Table of net spin moment per atom, density of states near the Fermi level and lattice parameter a for crystals of space group P-3m1 that contain antimony

For 6 crystals of space group P-3m1 that contain antimony, the net spin moment per atom, density of states near the Fermi level and lattice parameter a were calculated with PBEsol in VASP. The results are listed in the table below.

```
crystal   net moment per atom (μB)  DOS within 0.2 eV of the Fermi level (states/eV per atom)  a (Å)
ScMn2Sb2                       0.0                                                        0.8  4.271
LuMn2Sb2                       0.0                                                        0.7  4.329
YMn2Sb2                        0.0                                                        0.6  4.353
CrFeSb2                        0.6                                                        0.8  3.938
ZrCrSb2                        0.7                                                        0.6  3.978
Cr3NiSb4                       1.0                                                        0.7  3.949
```

In most of the table, where the net spin moment per atom is larger, the lattice parameter a is smaller. ZrCrSb2 and CrFeSb2 run against this tendency. Although the net spin moment per atom of ZrCrSb2 is larger, 0.7 μB as against 0.6 μB, its lattice parameter a (3.978 Å) is larger than that of CrFeSb2 (3.938 Å). The mean net spin moment per atom is 0.8 μB for the 3 crystals that contain chromium and 0.0 μB for all others.